Each row of the table is one of 7 crystals that contain silicon. The columns hold minimum optical phonon frequency and band gap, and these were computed in VASP with r2SCAN.

| crystal | structure | min. optical phonon at Γ (cm⁻¹) | band gap (eV) |
|---|---|---|---|
| TiSi | NiAs type | 177.30 | 0.000 |
| Th3Si2 | P4/mbm | 66.44 | 0.000 |
| Si3Sb4 | P6_3/m | -114.98 | 0.000 |
| TiSi2 | Cmcm | 198.98 | 0.000 |
| Ta3Si | Pm-3n | -35.84 | 0.000 |
| SiGeSn2 | P-4m2 | 62.02 | 0.275 |
| Si5Ge3 | Cmm2 | 99.49 | 0.595 |

The minimum optical phonon frequency is highest for TiSi2 (198.98 cm⁻¹) and lowest for Si3Sb4 (-114.98 cm⁻¹). Put the minimum optical phonon frequency column next to the band gap column and no pattern appears. In this set there is no clear link between them.

Look for negative numbers among the phonon frequencies. They stand for imaginary frequencies, which mean that this form of the structure is not stable.